Below are 12 point defects in crystals that contain indium. For each one, the table shows the maximum gap near the Fermi level, change in volume per atom and distance to the site's neighbours that come out of our PBE calculations in the unnamed code.

```
crystal      crystal structure                                                             defect  max. gap near the Fermi level (eV)  change in volume (%)  mean distance to neighbours (Å)
Sc3In2N5                  C2/m                                         Co-doped, cell of 30 atoms                                 0.9                -2.703                           2.1776
GaIn2P3                   Imm2                                         Zn-doped, cell of 30 atoms                                 0.7                -1.810                           2.4059
ScAl2In3N6                P31m                                         Mg-doped, cell of 36 atoms                                 1.5                -1.141                           2.0836
GaInP2                     R3m                                         Hg-doped, cell of 28 atoms                                 0.4                -0.404                           2.5308
GaInAsP             I2_12_12_1                                                             25% Cd                                 0.2                -0.389                           2.6098
Sc3InN4                   Pmm2  Mg-doped, +2% biaxial strain in the (001) plane, cell of 32 atoms                                 1.4                -0.280                           2.2395
Al2GaInO6                   R3                                                             25% Si                                 2.4                -0.174                           1.8505
YSc2Al2InN6                 P1                                                            5.56% C                                 1.8                 0.498                           2.1602
Sc7InN8                   C2/m                                                            6.25% C                                 0.3                 0.725                           2.2840
AlInAs2                   Ima2                                         Cd-doped, cell of 32 atoms                                 0.3                 1.254                           2.6483
LuGaIn2O6                   R3                                          F-doped, cell of 40 atoms                                 1.7                 1.548                           2.3495
Al3In2As5                   C2                                         Sn-doped, cell of 30 atoms                                 0.5                 2.737                           2.7038
```

- The table shows a clear tendency. Crystals whose distance to the site's neighbours is larger mostly have a maximum gap near the Fermi level that is smaller.
- Take F-doped LuGaIn2O6 and Co-doped Sc3In2N5. The distance to the site's neighbours of F-doped LuGaIn2O6 is larger, 2.3495 Å against 2.1776 Å, but its maximum gap near the Fermi level, 1.7 eV, is larger than that of Co-doped Sc3In2N5, 0.9 eV.
- If we scan the maximum gap near the Fermi level column, Al2GaInO6 with 25% Si comes out on top and GaInAsP with 25% Cd ends up at the bottom.
- The distance to the site's neighbours doesn't separate Co-doped Sc3In2N5 from YSc2Al2InN6 with 5.56% C (2.1776 Å against 2.1602 Å), but the maximum gap near the Fermi level does: 0.9 eV against 1.8 eV.
- Among these crystals, 3 contain arsenic. Their maximum gap near the Fermi level averages 0.3 eV, compared with 1.2 eV for the others.